We calculate density of states near the Fermi level and density for 16 crystals that contain lead with PBEsol, running SIESTA, and list the results below.

| crystal | structure | DOS within 0.2 eV of the Fermi level (states/eV per atom) | density (g/cm³) |
|---|---|---|---|
| RuPbSO2 | P4/mmm | 0.69 | 8.287 |
| CuPbH4 | P4/mmm | 0.20 | 7.886 |
| Ca2Ga3Pb3 | P-4m2 | 0.42 | 7.689 |
| Cd3PbS4 | Pm-3m | 0.14 | 6.525 |
| Pb4Bi2PN | Amm2 | 0.51 | 10.031 |
| CdPbSeS | P4/mmm | 0.14 | 7.338 |
| LaPb3 | Cu3Au type | 0.65 | 10.664 |
| Pd2PbO3 | Cmmm | 0.63 | 8.875 |
| SiGe2Pb | P-4m2 | 0.09 | 5.986 |
| Li2CdPb | P-6m2 | 0.43 | 6.437 |
| MoPbO3 | cubic perovskite | 0.40 | 9.259 |
| TlPb3 | Fm-3m | 0.60 | 11.241 |
| AuSn2Pb2 | Aea2 | 0.46 | 10.428 |
| CdPbTeS | P4/mmm | 0.14 | 7.265 |
| HgPbF3 | R3c | 0.48 | 9.157 |
| Si5Pb | P3m1 | 0.16 | 4.169 |

The density spans from 4.169 g/cm³ for Si5Pb to 11.241 g/cm³ for TlPb3. The density of states near the Fermi level and the density tend to rise together here: a higher density of states near the Fermi level usually comes with a higher density. Compare RuPbSO2 with AuSn2Pb2: the density of states near the Fermi level of RuPbSO2 is higher (0.69 states/eV per atom against 0.46 states/eV per atom), and still its density is lower, at 8.287 g/cm³ against 10.428 g/cm³. Likewise, the comparison of Li2CdPb with CuPbH4 runs against the tendency. Li2CdPb has the higher density of states near the Fermi level, 0.43 states/eV per atom compared with 0.20 states/eV per atom, but its density of 6.437 g/cm³ is lower than the 7.886 g/cm³ we compute for CuPbH4. Among these crystals, 4 contain cadmium. Their density averages 6.891 g/cm³, while the rest average 8.639 g/cm³.